# Films with (001) faces: band gap, ionisation energy and electron affinity

Table lists 10 films with (001) faces with band gap, ionisation energy and electron affinity, calculated with revTPSS in VASP 6.6.1. Input structures: relaxed with PBEsol.

```
crystal       crystal structure    film  band gap (eV)  ionisation energy (eV)  electron affinity (eV)
LiCl(001)             rock salt   5.1 Å           6.16                   7.209                   1.049
GeO2(001)                rutile   7.2 Å           0.78                   7.054                   6.272
SnO2(001)                rutile   6.4 Å           1.02                   6.919                   5.902
ZrHfO4(001)              P2_1/c   8.0 Å           3.61                   6.339                   2.732
LiAlO2(001)            P4_12_12   9.4 Å           4.00                   6.316                   2.312
SnS2(001)                 Fd-3m   5.2 Å           1.56                   5.976                   4.419
TiO2(001)              P4_2/mnm   7.4 Å           1.71                   5.633                   3.922
Ba2ZnO3(001)               C2/c  18.7 Å           2.64                   4.082                   1.446
Na3AlP2(001)               Ibam   9.0 Å           1.23                   3.955                   2.723
Ba2HfO4(001)             I4/mmm  20.0 Å           3.01                   3.720                   0.707
```

In most rows a larger band gap goes with a smaller electron affinity. ZrHfO4(001) vs Ba2ZnO3(001): the band gap of ZrHfO4(001) is larger (3.61 eV vs 2.64 eV), its electron affinity larger (2.732 eV vs 1.446 eV). Contrary to the trend. LiCl(001) has the largest band gap in the table, 6.16 eV. GeO2(001) has the smallest, 0.78 eV.